### Computed band gaps of crystals that contain tellurium

For 16 crystals that contain tellurium, we calculated the band gaps with PW91 in PySCF, and the results are collected below. For the structures, we used geometries relaxed with PBE. The mean atomic mass is not a calculated result. It follows directly from the chemical formula.

| crystal | mean atomic mass (u) | band gap (eV) |
|---|---|---|
| HgTe (P3_221) | 164.09 | 0.59 |
| Pb5Te4Se (I4/mmm) | 162.54 | 0.48 |
| Pb6Te3Se2S (C2/m) | 151.33 | 0.63 |
| Pb2TeS (P4/mmm) | 143.51 | 0.00 |
| HgCdTe2 (P3m1) | 142.05 | 0.00 |
| Hg2TeS (P4/mmm) | 140.21 | 0.00 |
| Hg4TeSe2S (Pm) | 140.00 | 0.00 |
| Cs2Te3 (Cmc2_1) | 129.72 | 0.48 |
| CdTe (zinc blende) | 120.00 | 0.61 |
| Ge2SnTe3 (Cm) | 107.80 | 0.22 |
| Sn6Te3Se2S (C2/m) | 107.09 | 0.00 |
| Cd3TeSeS (Imm2) | 95.98 | 0.41 |
| Cd4TeSe2S (Pm) | 95.91 | 0.18 |
| Ge2SnTe2S (Cm) | 91.87 | 0.60 |
| FeTe (NiAs type) | 91.72 | 0.00 |
| MgTe (rock salt) | 75.95 | 0.27 |

There is no clear trend linking the band gap to the mean atomic mass in this set.